For 8 films that contain phosphorus, the ionisation energy and minimum direct gap were calculated with PBEsol in SIESTA 5.4.2, and the results are collected in the following table. Relaxation of the crystal structures had been carried out with r2SCAN before the present calculations were made.

```
crystal	crystal structure	film	ionisation energy (eV)	minimum direct gap (eV)
In3AsPN(11-20)	P3m1	4.0 Å	5.28	1.7
AlGaIn2P4(010)	Cm	8.0 Å	5.34	1.6
BP(10-10)	wurtzite	13.8 Å	4.95	1.4
Al3AsPN(010)	Imm2	3.7 Å	4.89	1.3
Ga2PN(11-20)	P3m1	7.0 Å	5.22	1.1
B2PN(11-20)	R3m	7.2 Å	5.05	0.8
AlInSbP(11-20)	R3m	6.4 Å	5.03	0.5
AlGaAsP(010)	Cm	5.9 Å	5.29	0.4
```

When the entries are compared, no systematic connection is found between the minimum direct gap and the ionisation energy.